**Crystals of space group P6_3/mmc that contain carbon: calculated density and lattice parameter a**

The following table reports calculated values of the density and lattice parameter a for 8 crystals of space group P6_3/mmc that contain carbon, obtained at the WC level in Quantum ESPRESSO 7.5.

```
crystal,density (g/cm³),a (Å)
TaC,12.364,3.696
InC,6.589,3.838
TiC,4.191,3.588
LiBC,2.172,2.743
C,3.524,2.512
Ti2GeC,5.745,3.060
NaBC,2.675,2.809
Ti2AlC,4.086,3.043
```

In most of these crystals a higher density is matched by a larger lattice parameter a, although this holds as a tendency rather than a rule. One departure from the trend concerns TaC and InC. Although the density of TaC is higher, at 12.364 g/cm³ compared with 6.589 g/cm³, its lattice parameter a is smaller, 3.696 Å against 3.838 Å. C has the smallest lattice parameter a in the table, 2.512 Å, whereas that of InC, 3.838 Å, is the largest.